This memo covers 14 point defects in crystals that contain sulfur. Their change in volume per atom and maximum atomic spin moment were calculated with VASP 6.6.1 using PBEsol, and the results are tabulated below.

| crystal | crystal structure | defect | change in volume (%) | max. spin moment of an atom (μB) |
|---|---|---|---|---|
| Rb3InS3 | C2/m | Pb-doped, cell of 28 atoms | 1.887 | 0.14 |
| Zn3CdSeS3 | R3m | Sb-doped, cell of 32 atoms | 1.276 | 0.24 |
| MgCdS2 | R3m | As-doped, cell of 28 atoms | 1.207 | 0.26 |
| Mg2ZnCdS4 | Pm | P-doped, cell of 32 atoms | 0.557 | 0.27 |
| MgCd2S3 | P3m1 | As-doped, cell of 24 atoms | 1.547 | 0.29 |
| MgS | P6_3mc | P-doped, cell of 48 atoms | 0.500 | 0.29 |
| Mg3SeS2 | P3m1 | P-doped, cell of 24 atoms | 1.002 | 0.29 |
| SiSeS | P1 | 12.5% P | -1.739 | 0.30 |
| La2SO2 | P-3m1 | 16.7% As, +3% biaxial strain in the (0001) plane | 1.199 | 0.31 |
| BaNa2S2 | P-3m1 | As-doped, cell of 30 atoms | 1.531 | 0.31 |
| Na2Cd3S4 | P-43m | Pt-doped, cell of 36 atoms | -2.172 | 0.53 |
| LiPt2S3 | R-3m | 12.5% Co | -1.109 | 0.94 |
| ZnS | P6_3mc | Rh-doped, cell of 36 atoms | 0.118 | 1.57 |
| Cr2CdS4 | spinel | 6.25% P | -0.216 | 2.86 |

- Of the crystals listed, Cr2CdS4 with 6.25% P has the largest maximum atomic spin moment (2.86 μB) and Pb-doped Rb3InS3 the smallest (0.14 μB).
- There is a general tendency for the change in volume per atom to be smaller where the maximum atomic spin moment is larger.
- As-doped BaNa2S2 and P-doped Mg2ZnCdS4 are an exception: the maximum atomic spin moment of As-doped BaNa2S2 is larger (0.31 μB against 0.27 μB), but its change in volume per atom of 1.531 % is larger than that of P-doped Mg2ZnCdS4 (0.557 %).